Gap between filled and empty levels, substitution energy and maximum atomic spin moment of arsenic-doped crystals

For 15 arsenic-doped crystals I have put together the gap between filled and empty levels, substitution energy and maximum atomic spin moment below. None of these numbers are measured. They come from PBEsol calculations run in VASP.

\begin{tabular}{lrrrrr}
\hline
crystal & crystal structure & defect & gap between filled and empty levels (eV) & substitution energy (eV) & max. spin moment of an atom (μB) \\
\hline
BaAl2Se2S2 & Cccm & As-doped, cell of 28 atoms & 0.12 & 2.922 & 0.32 \\
BaTiO3 & Amm2 & As-doped, cell of 40 atoms & 0.00 & 8.349 & 0.34 \\
VTl3Se4 & I-43m & As-doped, cell of 32 atoms & 0.00 & 2.048 & 0.17 \\
MgCd2S3 & P3m1 & As-doped, cell of 24 atoms & 0.00 & 3.140 & 0.29 \\
La2TaNbO8 & C2 & As-doped, cell of 24 atoms & 0.31 & 7.346 & 0.33 \\
NaInS2 & R-3m & As-doped, cell of 28 atoms & 0.00 & 2.672 & 0.21 \\
Ca3SiO5 & R3m & As-doped, cell of 27 atoms & 0.00 & 7.476 & 0.34 \\
AgBC4N4 & P-43m & As-doped, cell of 40 atoms & 0.26 & 2.711 & 0.18 \\
Mg4TeSe3 & P-43m & As-doped, cell of 32 atoms & 0.00 & 2.815 & 0.26 \\
LiInO2 & R-3m & As-doped, cell of 28 atoms & 0.00 & 5.698 & 0.27 \\
KZn2BBr2O3 & R32 & As-doped, cell of 36 atoms & 0.45 & 5.854 & 0.30 \\
LaCO & C2/m & As-doped, cell of 24 atoms & 0.00 & 1.900 & 0.20 \\
In2SeS & – & As-doped, sheet, cell of 32 atoms & 0.20 & 1.877 & 0.20 \\
Ta2O5 & Pbam & As-doped, cell of 28 atoms & 0.84 & 5.550 & 0.37 \\
LaAlO3 & R-3c & As-doped, cell of 40 atoms & 0.04 & 10.445 & 0.29 \\
\hline
\end{tabular}

The maximum atomic spin moment and the substitution energy mostly move together in this table, with a larger maximum atomic spin moment usually meaning a higher substitution energy. The tendency does not hold for As-doped Ta2O5 and As-doped LaAlO3. Although As-doped Ta2O5 has a larger maximum atomic spin moment (0.37 μB against 0.29 μB), its substitution energy (5.550 eV) is lower than that of As-doped LaAlO3 (10.445 eV). Likewise, As-doped BaAl2Se2S2 has a larger maximum atomic spin moment than As-doped LiInO2 (0.32 μB and 0.27 μB), but the substitution energy of As-doped BaAl2Se2S2 is lower than that of As-doped LiInO2, with 2.922 eV against 5.698 eV. The maximum atomic spin moment is largest for As-doped Ta2O5 (0.37 μB) and smallest for As-doped VTl3Se4 (0.17 μB). If you separate out the 8 crystals that contain oxygen, their mean maximum atomic spin moment is 0.30 μB, compared with 0.23 μB for the rest. All defects here are neutral. Their energies are for atoms exchanged with the pure elements.